# Calculated transverse speed of sound, effective electron mass and linear thermal expansion coefficient at 300 K of crystals of three elements

For 7 crystals of three elements, the transverse speed of sound, effective electron mass and linear thermal expansion coefficient at 300 K given here were obtained from PBEsol calculations carried out with Quantum ESPRESSO. The mean atomic mass is fixed by the formula of each crystal and is therefore not a calculated quantity.

| crystal | structure | transverse speed of sound (km/s) | electron mass (mₑ) | linear thermal expansion at 300 K (×10⁻⁶/K) | mean atomic mass (u) |
|---|---|---|---|---|---|
| In2Si2O7 | C2/m | 3.54 | 0.357 | 2.2 | 36 |
| ScAlN2 | P-4m2 | 4.16 | 0.616 | 3.3 | 25 |
| SiSn3O8 | Immm | 3.75 | 0.218 | 4.7 | 43 |
| Si3GeO8 | Immm | 6.21 | 0.417 | 4.8 | 24 |
| MgSiO3 | R-3 | 5.73 | 0.394 | 6.6 | 20 |
| RbZnF3 | cubic perovskite | 2.75 | 0.417 | 18.1 | 42 |
| Ca2PCl | R-3m | 3.09 | 0.454 | 23.2 | 37 |

At one end of the range stands Si3GeO8, whose transverse speed of sound of 6.21 km/s is the highest in the table, and at the other end RbZnF3, with 2.75 km/s. In general, a higher mean atomic mass goes along with a lower transverse speed of sound in this set. This is not without exceptions. SiSn3O8, whose mean atomic mass of 43 u is higher than that of Ca2PCl (37 u), has a transverse speed of sound of 3.75 km/s, which is higher than the 3.09 km/s of Ca2PCl. Taken separately, the 4 crystals that contain oxygen average 4.81 km/s in transverse speed of sound, and the rest average 3.33 km/s.